Below are 11 point defects in crystals that contain oxygen with their gap between filled and empty levels and maximum atomic spin moment. The values were calculated with HSE06, using the unnamed plane-wave code.

```
crystal  crystal structure                      defect  gap between filled and empty levels (eV)  max. spin moment of an atom (μB)
MgO              rock salt   V-doped, cell of 54 atoms                                      3.27                              2.38
LiNbO3                 R-3  Ru-doped, cell of 40 atoms                                      3.13                              1.72
HfO2              P4_2/nmc                    12.5% Co                                      2.39                              3.31
NbInO4                P2/c   P-doped, cell of 24 atoms                                      2.05                              0.50
ZnGa2O4             spinel  Se-doped, cell of 28 atoms                                      2.04                              0.37
Si2N2O              Cmc2_1                    8.33% Sb                                      1.97                              0.30
Ga2O3                 C2/m  Cu-doped, cell of 30 atoms                                      1.78                              1.05
Ta2O5                 Cmmm  Pd-doped, cell of 28 atoms                                      0.74                              0.36
ScVO4               I4_1/a                      10% Pb                                      0.28                              0.16
SnO2                rutile                    6.25% Na                                      0.04                              0.62
BaO              NiAs type  Rb-doped, cell of 36 atoms                                      0.00                              0.08
```

The gap between filled and empty levels ranges from 0.00 eV for Rb-doped BaO to 3.27 eV for V-doped MgO. There is a tendency for the maximum atomic spin moment to be larger in crystals whose gap between filled and empty levels is larger. Not every pair follows the tendency. Si2N2O with 8.33% Sb has a larger gap between filled and empty levels than SnO2 with 6.25% Na (1.97 eV against 0.04 eV), yet its maximum atomic spin moment of 0.30 μB is smaller than the 0.62 μB of SnO2 with 6.25% Na. P-doped NbInO4 is another exception. Its gap between filled and empty levels is larger than that of Cu-doped Ga2O3 (2.05 eV against 1.78 eV), yet its maximum atomic spin moment is smaller (0.50 μB against 1.05 μB).